# Table of change in volume per atom and distance to the site's neighbours for point defects in crystals that contain scandium

The table below lists the change in volume per atom and distance to the site's neighbours of 6 point defects in crystals that contain scandium, calculated with revTPSS in VASP 6.6.1.

<table>
<tr><th>crystal</th><th>crystal structure</th><th>defect</th><th>change in volume (%)</th><th>mean distance to neighbours (Å)</th></tr>
<tr><td>ScBO3</td><td>R-3c</td><td>Ge-doped, cell of 40 atoms</td><td>2.1</td><td>1.8319</td></tr>
<tr><td>Sc3In2N5</td><td>C2/m</td><td>Ca-doped, cell of 30 atoms</td><td>1.6</td><td>2.3860</td></tr>
<tr><td>YSc5N6</td><td>P-3m1</td><td>16.7% O</td><td>-0.5</td><td>2.3112</td></tr>
<tr><td>Sc3AlC</td><td>Pm-3m</td><td>25% Ga</td><td>-0.6</td><td>3.1656</td></tr>
<tr><td>ScNi2</td><td>cubic Laves</td><td>Ti-doped, cell of 24 atoms</td><td>-1.1</td><td>2.8211</td></tr>
<tr><td>ScTe</td><td>P6_3/mmc</td><td>25% W</td><td>-3.0</td><td>2.7489</td></tr>
</table>

Of all entries, Ge-doped ScBO3 has the largest change in volume per atom (2.1 %), while ScTe with 25% W has the smallest (-3.0 %). In most cases, the crystal with the larger distance to the site's neighbours has the smaller change in volume per atom. An example that does not fit is Sc3AlC with 25% Ga, whose distance to the site's neighbours (3.1656 Å) is larger than that of ScTe with 25% W (2.7489 Å), although its change in volume per atom (-0.6 %) is larger than that of ScTe with 25% W (-3.0 %).